We calculated the gap between filled and empty levels and maximum atomic spin moment of 8 point defects in crystals that contain carbon with PBEsol, using SIESTA 5.4.2, and collect the values below. Structures used here come from earlier relaxations with r2SCAN.

| crystal | crystal structure | defect | gap between filled and empty levels (eV) | max. spin moment of an atom (μB) |
|---|---|---|---|---|
| SiC | P6_3mc | 3.12% O | 0.139 | 0.00 |
| SiCO4 | P2_1 | Al-doped, cell of 24 atoms | 0.000 | 0.19 |
| TiSiC2 | P3m1 | 6.25% B | 0.113 | 0.31 |
| CuBC4N4 | P-43m | Se-doped, cell of 40 atoms | 0.000 | 0.52 |
| MgCN2 | R-3m | close pair of Ge dopants, cell of 64 atoms | 0.636 | 0.93 |
| Na2PtC2 | P-3m1 | C vacancy, cell of 29 atoms | 0.114 | 1.03 |
| K2PtC2 | P-3m1 | Co-doped, cell of 30 atoms | 0.000 | 1.12 |
| MnCN2 | R-3m | As-doped, cell of 32 atoms | 0.612 | 4.47 |

Knowing the maximum atomic spin moment of a crystal here says little about its gap between filled and empty levels.